The table below collects the volume per atom and density of states near the Fermi level for 9 crystals of three elements, computed with rSCAN in VASP 6.6.1.

```
crystal,structure,volume per atom (Å³),DOS within 0.2 eV of the Fermi level (states/eV per atom)
Al4GaIr5,P4/mmm,13.53,0.29
Ti4CN,I-4m2,12.94,0.48
TiMoN2,Pmm2,9.77,0.06
Sc3HfN4,Pm-3m,11.35,0.14
Ti2AlN,R3m,13.07,0.44
Nb3MoN4,P-6m2,10.46,0.27
NiCu2Sn,Pm,13.44,0.43
LiY2Si2,P4/mbm,21.43,0.58
HfTaN2,P-6m2,10.99,0.32
```

Of all the crystals here, LiY2Si2 gives the highest density of states near the Fermi level, 0.58 states/eV per atom, and TiMoN2 the lowest density of states near the Fermi level, 0.06 states/eV per atom. On the whole, volume per atom and density of states near the Fermi level go up together, in the sense that crystals whose volume per atom is larger mostly have a higher density of states near the Fermi level. One exception is Al4GaIr5 against Ti4CN: Al4GaIr5 has the larger volume per atom (13.53 Å³ against 12.94 Å³), yet its density of states near the Fermi level is lower, 0.29 states/eV per atom against 0.48 states/eV per atom.